For 10 films that contain cobalt, the table gives the surface energy and mean nearest-neighbour distance, all calculated in MACE 0.3.16 at the MACE-MPA-0 level.

```
crystal         crystal structure    film  surface energy (J/m²)  mean nearest-neighbour distance (Å)
In4CoAu(11-20)               R-3m   9.1 Å                    0.7                                2.661
CdCoNiGe(110)                P4mm   4.0 Å                    0.9                                2.496
SrCo2As2(101)              I4/mmm  11.1 Å                    0.9                                2.473
TiCoCu2(110)                 Pmmm   4.3 Å                    1.3                                2.420
CoNiPd2(110)                 Pmm2   4.3 Å                    1.5                                2.477
FeCoPd2(110)                 Pmmm   8.8 Å                    1.6                                2.549
CoGe(100)                    C2/m  17.4 Å                    1.7                                2.384
CoNiSiGe(010)              Pmc2_1   5.9 Å                    1.9                                2.245
FeCoNi(001)                  P2/m  18.2 Å                    2.3                                2.460
FeCoNi2B2(110)               Fmm2   3.6 Å                    2.3                                1.973
```

The surface energy and the mean nearest-neighbour distance mostly move in opposite directions, so a higher surface energy usually means a smaller mean nearest-neighbour distance. FeCoPd2(110) and SrCo2As2(101) go against the trend. With 1.6 J/m² against 0.9 J/m², FeCoPd2(110) has the higher surface energy, yet its mean nearest-neighbour distance of 2.549 Å is larger than the 2.473 Å of SrCo2As2(101).

A further case is FeCoNi(001) compared with CoGe(100). With 2.3 J/m² against 1.7 J/m², the surface energy of FeCoNi(001) is higher, yet its mean nearest-neighbour distance is larger: 2.460 Å for FeCoNi(001) and 2.384 Å for CoGe(100). On average, the surface energy is 2.1 J/m² for the 3 crystals that contain iron and 1.3 J/m² for the rest.